# Crystals of space group P6/mmm: density of states near the Fermi level and density

Listed below are 8 crystals of space group P6/mmm, each with its density of states near the Fermi level and density, all calculated with PW91 as implemented in SIESTA.

```
crystal,DOS within 0.2 eV of the Fermi level (states/eV per atom),density (g/cm³)
LaIr5,1.317,16.845
YGa2,0.418,5.952
YP2,0.401,4.406
SrGa2,0.449,4.755
LaPt5,0.712,16.194
LaPd5,0.855,9.887
LaNi5,0.971,8.370
AlB2,0.127,3.080
```

The density ranges from 3.080 g/cm³ for AlB2 to 16.845 g/cm³ for LaIr5. As a rule, though with some exceptions, the crystals with a higher density are also those with a higher density of states near the Fermi level. LaPt5 departs from this trend. Its density is higher than that of LaNi5 (16.194 g/cm³ against 8.370 g/cm³), yet its density of states near the Fermi level is lower (0.712 states/eV per atom against 0.971 states/eV per atom). In the series LaNi5 8.370 g/cm³, LaPd5 9.887 g/cm³, LaPt5 16.194 g/cm³, a single element is replaced by the next one down its group, and the density rises at each step.